Here are 12 crystals that contain gallium. We calculated their minimum optical phonon frequency and density of states near the Fermi level with PBE, using CP2K 2026.2.

```json
[
  {"crystal": "NbGa3 (I4/mmm)", "min. optical phonon at Γ (cm⁻¹)": 115.9, "DOS within 0.2 eV of the Fermi level (states/eV per atom)": 0.16},
  {"crystal": "GaGeSbS4 (I-4m2)", "min. optical phonon at Γ (cm⁻¹)": -128.4, "DOS within 0.2 eV of the Fermi level (states/eV per atom)": 0.19},
  {"crystal": "LiGaAg2 (Heusler)", "min. optical phonon at Γ (cm⁻¹)": 91.9, "DOS within 0.2 eV of the Fermi level (states/eV per atom)": 0.28},
  {"crystal": "Ga4C (R-3m)", "min. optical phonon at Γ (cm⁻¹)": -58.2, "DOS within 0.2 eV of the Fermi level (states/eV per atom)": 0.28},
  {"crystal": "ZrGa3 (I4/mmm)", "min. optical phonon at Γ (cm⁻¹)": 112.8, "DOS within 0.2 eV of the Fermi level (states/eV per atom)": 0.29},
  {"crystal": "LiGaAgPt (F-43m)", "min. optical phonon at Γ (cm⁻¹)": 124.1, "DOS within 0.2 eV of the Fermi level (states/eV per atom)": 0.34},
  {"crystal": "Ga2Ag (P4/mmm)", "min. optical phonon at Γ (cm⁻¹)": 44.7, "DOS within 0.2 eV of the Fermi level (states/eV per atom)": 0.35},
  {"crystal": "GaAuSi (half-Heusler)", "min. optical phonon at Γ (cm⁻¹)": 82.3, "DOS within 0.2 eV of the Fermi level (states/eV per atom)": 0.35},
  {"crystal": "GaInSbN (P222_1)", "min. optical phonon at Γ (cm⁻¹)": -132.0, "DOS within 0.2 eV of the Fermi level (states/eV per atom)": 0.39},
  {"crystal": "BaSrGa4 (Pmmm)", "min. optical phonon at Γ (cm⁻¹)": -60.6, "DOS within 0.2 eV of the Fermi level (states/eV per atom)": 0.48},
  {"crystal": "GaCd2Ni3 (P4/mmm)", "min. optical phonon at Γ (cm⁻¹)": 85.0, "DOS within 0.2 eV of the Fermi level (states/eV per atom)": 0.54},
  {"crystal": "MnGaPt (half-Heusler)", "min. optical phonon at Γ (cm⁻¹)": 153.6, "DOS within 0.2 eV of the Fermi level (states/eV per atom)": 0.85}
]
```

For the density of states near the Fermi level, the two ends are MnGaPt at 0.85 states/eV per atom and NbGa3 at 0.16 states/eV per atom. What about the density of states near the Fermi level and the minimum optical phonon frequency? In this table I don't see a clear link between them. Here are the phonon frequencies. Watch for negative values. Each one marks an imaginary frequency. That tells us this form of the structure is not stable.